Calculated data: work function and density of states near the Fermi level of 20 films with (001) faces. Method: r2SCAN. Program: VASP 6.6.1. The calculations use structures relaxed beforehand with PBEsol.

| crystal | crystal structure | film | work function (eV) | DOS within 0.2 eV of the Fermi level (states/eV per atom) |
|---|---|---|---|---|
| YB12(001) | Fm-3m | 3.7 Å | 5.98 | 0.332 |
| Cr5S4O6(001) | – | 7 Å, S at the surface | 5.75 | 0.283 |
| Pt2Ru3(001) | – | 9 Å, Pt at the surface | 5.40 | 0.997 |
| NiPd3(001) | C2/c | 6.6 Å | 4.99 | 0.983 |
| TiMoSi4(001) | P2/c | 8.9 Å | 4.84 | 0.524 |
| CoPdSi2(001) | P2_1 | 9.2 Å | 4.80 | 0.546 |
| Pd4Se(001) | P-42_1c | 8.5 Å | 4.76 | 0.662 |
| Pd3Sb2As4(001) | – | 9 Å, Sb at the surface | 4.74 | 0.368 |
| NiPd(001) | C2/m | 13.0 Å | 4.69 | 0.978 |
| CoSb2(001) | P2_1/c | 11.5 Å | 4.53 | 0.403 |
| TiNi2Si3(001) | – | 8 Å, Ti at the surface | 4.40 | 0.636 |
| NbWSi4(001) | I4_1/amd | 8.0 Å | 4.38 | 0.376 |
| HfSi2(001) | Cmcm | 3.6 Å | 4.35 | 0.579 |
| CsO2(001) | I4/mmm | 14.3 Å | 4.34 | 2.205 |
| Ta3Si2Ge4(001) | C2 | 20.0 Å | 4.33 | 0.512 |
| WMo(001) | P2_1/m | 10.3 Å | 4.24 | 0.679 |
| W2Mo(001) | I4/mmm | 9.4 Å | 4.11 | 0.992 |
| HfSi(001) | Pnma | 15.6 Å | 4.08 | 0.509 |
| Ti2NbN3(001) | Immm | 9.1 Å | 3.36 | 0.411 |
| LaTe(001) | rock salt | 9.6 Å | 2.56 | 0.498 |

CsO2(001) has the highest density of states near the Fermi level in the table, 2.205 states/eV per atom. Cr5S4O6(001) has the lowest density of states near the Fermi level, 0.283 states/eV per atom. The work function does not follow the density of states near the Fermi level in any clear way in these data.